Calculated net spin moment per atom, volume per atom and formation energy for crystals that contain europium

For 10 crystals that contain europium, the table gives the net spin moment per atom, volume per atom and formation energy as calculated in VASP at the PBE+U level.

```
crystal,net moment per atom (μB),volume per atom (Å³),formation energy (eV/atom)
Eu5Zn5In (P-6m2),3.3,27.45,-0.27
Eu5Zn2Re3 (I2_13),3.1,25.77,0.70
Li12EuZn (Fm-3c),0.5,21.99,-0.01
Eu3Ir4Ge4 (I-43m),1.9,21.12,-0.64
EuAg3Pd2 (P6_322),1.2,19.35,-0.16
Eu2Cu2RuP4 (Ibam),0.0,18.07,-0.73
EuMg2Pd9 (R-3m),0.6,18.03,-0.41
EuCo5As3 (Cmcm),0.6,14.73,-0.40
EuCo3Ni2P3 (Cmcm),0.0,13.26,-0.73
Eu4Ti3O10 (I4/mmm),1.6,12.92,-3.49
```

- Eu5Zn5In has the largest volume per atom in the table, 27.45 Å³, and Eu4Ti3O10 has the smallest volume per atom, 12.92 Å³.
- Crystals with a larger volume per atom mostly have a higher formation energy as well.
- Eu5Zn5In and Li12EuZn go against this tendency. Eu5Zn5In has the larger volume per atom (27.45 Å³ against 21.99 Å³), yet its formation energy is lower: -0.27 eV/atom against -0.01 eV/atom.
- Averaged over the 3 crystals that contain zinc, the volume per atom is 25.07 Å³. For the rest it is 16.78 Å³.